The following table covers 10 crystals that contain aluminium. Their volume per atom, Fermi velocity and band gap are not measured values but results of revTPSS calculations that I carried out with VASP.

\begin{tabular}{lrrrr}
\hline
crystal & structure & volume per atom (Å³) & mean Fermi velocity (×10⁵ m/s) & band gap (eV) \\
\hline
ScAlAg2 & Heusler & 17.367 & 6.171 & 0.00 \\
AlGaNi2 & P4/mmm & 11.719 & 6.985 & 0.00 \\
LiAl3 & Cu3Au type & 15.976 & 11.539 & 0.00 \\
AlGaSbN & P-6m2 & 20.175 & 3.181 & 0.00 \\
TaAlSiC & R3m & 13.027 & 6.533 & 0.00 \\
AlMo & Cmmm & 15.058 & 6.203 & 0.00 \\
AlSb & R-3m & 22.041 & 13.913 & 0.00 \\
ScAl2 & P6/mmm & 18.072 & 5.486 & 0.00 \\
TiAl3 & Cu3Au type & 15.409 & 5.222 & 0.00 \\
ScAl3 & Cu3Au type & 16.928 & 7.580 & 0.00 \\
\hline
\end{tabular}

The Fermi velocity does not follow the volume per atom in any evident way here. The volume per atom is largest for AlSb and smallest for AlGaNi2, with values of 22.041 Å³ and 11.719 Å³.